Here we have 9 crystals of space group F-43m that contain oxygen, and for each one the table lists the minimum optical phonon frequency, lattice parameter a, electronic permittivity and minimum direct gap, all calculated with PBEsol in VASP.

| crystal | min. optical phonon at Γ (cm⁻¹) | a (Å) | electronic relative permittivity | minimum direct gap (eV) |
|---|---|---|---|---|
| HgSO4 | -146.5 | 8.414 | 2.330 | 1.94 |
| KBaZrNbO6 | 103.6 | 8.182 | 5.358 | 2.29 |
| SrCaZrTiO6 | -193.8 | 7.984 | 5.353 | 2.43 |
| SrZrTiSnO6 | -160.1 | 8.024 | 6.922 | 2.49 |
| CaSeO4 | -248.4 | 7.391 | 3.066 | 2.63 |
| KCaZrTaO6 | -180.1 | 8.099 | 4.912 | 2.69 |
| SrZrSnPbO6 | -169.2 | 8.204 | 5.437 | 3.21 |
| CaHfSnPbO6 | -205.1 | 8.132 | 5.311 | 3.31 |
| CaMgAl4O8 | 236.9 | 8.292 | 3.252 | 4.69 |

Of all the crystals here, CaMgAl4O8 gives the highest minimum optical phonon frequency, 236.9 cm⁻¹, and CaSeO4 the lowest minimum optical phonon frequency, -248.4 cm⁻¹. Most of the time, the crystal with the higher minimum optical phonon frequency is also the one with the larger lattice parameter a. Take SrZrTiSnO6 and CaHfSnPbO6, though. The minimum optical phonon frequency of SrZrTiSnO6 is higher, -160.1 cm⁻¹ to -205.1 cm⁻¹, but its lattice parameter a, at 8.024 Å, is smaller than the 8.132 Å of CaHfSnPbO6. One thing to keep in mind with this table: the negative frequencies aren't really negative. They're imaginary frequencies written with a minus sign, and an imaginary frequency means the structure isn't stable as it stands.